**Computed ionisation energy, minimum direct gap and mean nearest-neighbour distance of selected films with (110) faces that contain carbon**

For 8 films with (110) faces that contain carbon, ionisation energy, minimum direct gap and mean nearest-neighbour distance were computed at the PBEsol level using VASP and are summarized in the table.

\begin{tabular}{lrrrrr}
\hline
crystal & crystal structure & film & ionisation energy (eV) & minimum direct gap (eV) & mean nearest-neighbour distance (Å) \\
\hline
SiCO4(110) & C222\_1 & 13.3 Å & 8.6 & 2.9 & 1.40 \\
BC2N(110) & P222\_1 & 10.2 Å & 5.5 & 0.3 & 1.49 \\
Li4PC2N3(110) & Amm2 & 8.0 Å & 4.9 & 3.0 & 1.59 \\
BPC2(110) & P222\_1 & 11.4 Å & 5.0 & 0.4 & 1.65 \\
GaB3P4C8(110) & – & 11 Å, Ga at the surface & 4.9 & 0.9 & 1.68 \\
HfSi2C3(110) & Cmc2\_1 & 5.0 Å & 3.8 & 1.2 & 1.88 \\
NaC(110) & I4\_1/acd & 9.5 Å & 4.9 & 3.3 & 1.89 \\
HfC(110) & zinc blende & 7.1 Å & 3.4 & 0.3 & 2.09 \\
\hline
\end{tabular}

HfC(110) has the largest mean nearest-neighbour distance in the table (2.09 Å), and SiCO4(110) has the smallest mean nearest-neighbour distance (1.40 Å). Crystals with a higher ionisation energy tend to have a smaller mean nearest-neighbour distance. For BPC2(110) and Li4PC2N3(110) the trend does not hold: BPC2(110) has the higher ionisation energy (5.0 eV, 4.9 eV for Li4PC2N3(110)), and its mean nearest-neighbour distance of 1.65 Å is larger than the 1.59 Å of Li4PC2N3(110).